Here are band gaps for 12 crystals of three elements. The calculations used B3PW91 and were carried out in PySCF 2.15.1. Before these calculations, all structures had been relaxed with PBEsol. The column of mean atomic mass comes from the chemical formula alone.

```
crystal,structure,band gap (eV),mean atomic mass (u)
Ba2TeSe,P4/mmm,2.7,120
Al4As3P,Amm2,2.6,45
KNa2P,Heusler,2.3,29
KNa2Sb,Heusler,1.9,52
TiPdSn,half-Heusler,1.3,91
ZrPdSn,half-Heusler,1.2,105
HfPdSn,half-Heusler,1.1,135
KNa2Bi,Heusler,1.0,74
InAgSe2,P-4m2,0.7,95
InCuSe2,P-4m2,0.6,84
GaInSb2,P3m1,0.0,107
Sc3SnB,Pm-3m,0.0,53
```

The mean atomic mass does not follow the band gap in any clear way here.